The table below lists the elastic constant C44 and mean nearest-neighbour distance of 10 crystals that contain titanium, as they were calculated with SevenNet-0 in SevenNet.

| crystal | C44 (GPa) | mean nearest-neighbour distance (Å) |
|---|---|---|
| TiCu2Ir (F-43m) | 43 | 2.60 |
| TiNiCu2 (F-43m) | 33 | 2.54 |
| Ti2WSi2 (P4/mbm) | 83 | 2.51 |
| YTiAl2O6 (P-3m1) | 117 | 1.93 |
| TiTaW2 (F-43m) | 30 | 2.78 |
| TiCu3 (Cu3Au type) | 20 | 2.61 |
| TiAl12 (Im-3) | 23 | 2.73 |
| TiAl2Ag (I-4m2) | 24 | 2.76 |
| HfTiC2 (R3m) | 33 | 2.08 |
| TiNbCo6 (P4/mmm) | 86 | 2.55 |

The values of the elastic constant C44 spanned the range between TiCu3, with 20 GPa, and YTiAl2O6, with 117 GPa. Where the mean nearest-neighbour distance was larger, the elastic constant C44 was mostly lower.

This did not hold for TiTaW2 and TiCu3. The mean nearest-neighbour distance of TiTaW2 was larger (2.78 Å against 2.61 Å), while its elastic constant C44 was higher (30 GPa against 20 GPa). TiNbCo6 and HfTiC2 also ran against the tendency. TiNbCo6 had the larger mean nearest-neighbour distance, 2.55 Å against 2.08 Å, but its elastic constant C44 was higher, 86 GPa compared with 33 GPa. With a mean nearest-neighbour distance of 2.54 Å for TiNiCu2 and 2.51 Å for Ti2WSi2, the two were almost equal in this respect, yet their elastic constant C44 differed clearly, at 33 GPa against 83 GPa.